For 6 crystals of space group F-43m that contain oxygen we give the bulk modulus, volume per atom and effective electron mass. All values were computed with LDA using CP2K.

```
crystal    bulk modulus (GPa)  volume per atom (Å³)  electron mass (mₑ)
SiCO4                     187                 13.13               0.751
ZnIn4CdO8                 155                 13.10               0.168
SiGeO4                    134                 18.25               0.526
TiSiO4                    121                 20.09               3.254
ZrSiO4                    111                 22.87               0.627
SnSiO4                    111                 21.54               0.485
```

Crystals with a higher bulk modulus mostly have a smaller volume per atom. SiCO4 and ZnIn4CdO8 go against this: SiCO4 has the higher bulk modulus (187 GPa against 155 GPa), yet its volume per atom is larger (13.13 Å³ against 13.10 Å³).